**Results for crystals that contain sulfur: formation energy and density**

Calculated formation energy and density (method rev-vdW-DF2, code VASP) are tabulated for 14 crystals that contain sulfur.

```
crystal	formation energy (eV/atom)	density (g/cm³)
Te2S (Fmm2)	0.1320	5.21
GeS (zinc blende)	-0.0275	3.13
Ge3PbTe3S (Pm)	-0.1749	6.29
Ge3Se4S2 (P-3m1)	-0.1843	5.03
Bi3SbTe4S2 (Cm)	-0.2681	7.04
Ge4Se3S (Cc)	-0.2857	5.10
GeSnTeS (Amm2)	-0.3098	5.62
WMo3Te6SeS (Pm)	-0.3432	7.80
Sn2SeS3 (R-3m)	-0.4835	4.69
In5BiS9 (Cm)	-0.6210	5.09
Ti2Sn3Se5S5 (P3m1)	-0.7387	4.83
TaMoTeS3 (P3m1)	-0.9007	6.86
TiV2S6 (P-31m)	-1.1616	3.64
Zr2Se3S (Cm)	-1.4509	5.09
```

In this set, knowing the density gives no useful indication of the formation energy. The mean formation energy is −0.1964 eV/atom for the 5 crystals that contain germanium and −0.6484 eV/atom for all others.